Values of band gap, mean nearest-neighbour distance and density in crystals that contain lead

Calculated band gap, mean nearest-neighbour distance and density (method HSE06, code VASP) are tabulated for 11 crystals that contain lead. The mean atomic mass follows directly from the composition and is not a calculated quantity.

```
crystal       structure  band gap (eV)  mean nearest-neighbour distance (Å)  mean atomic mass (u)  density (g/cm³)
ZnCdPbSe3          P3m1          1.723                                 2.63                 103.7            5.740
SnPb5S6            C2/m          0.622                                 2.95                 112.3            7.106
SnPbTeSe             Pc          0.774                                 2.92                 133.1            6.841
Ge3PbTe4             Pm          0.803                                 2.85                 116.9            6.569
MgHg2PbTe4          R3m          0.826                                 2.86                 142.9            6.282
RuPb2BiO6         Fm-3m          0.779                                 2.17                  82.0            9.279
SrGe2PbO6          R-3m          1.488                                 2.06                  53.6            7.999
BaCa2PbBiSbS       I4mm          0.784                                 2.91                 112.5            5.444
ZnHgPbSe3          P3m1          1.357                                 2.64                 118.3            6.490
ZnBePbSe3          P3m1          0.869                                 2.43                  86.4            5.734
HfPb3O8            Immm          1.535                                 2.11                  77.3            9.540
```

ZnCdPbSe3 has the largest band gap in the table (1.723 eV), and SnPb5S6 has the smallest band gap (0.622 eV). A larger band gap mostly goes with a smaller mean nearest-neighbour distance. Compare MgHg2PbTe4 and RuPb2BiO6: band gap 0.826 eV and 0.779 eV, mean nearest-neighbour distance 2.86 Å and 2.17 Å. Despite the larger band gap, MgHg2PbTe4 has the larger mean nearest-neighbour distance. ZnCdPbSe3 versus SrGe2PbO6 is a further counterexample: the band gap is larger for ZnCdPbSe3 (1.723 eV against 1.488 eV), whereas the mean nearest-neighbour distance is larger for ZnCdPbSe3 (2.63 Å against 2.06 Å). SnPbTeSe and RuPb2BiO6 are close in band gap, at 0.774 eV and 0.779 eV, yet their mean nearest-neighbour distance differs markedly, 2.92 Å for SnPbTeSe and 2.17 Å for RuPb2BiO6.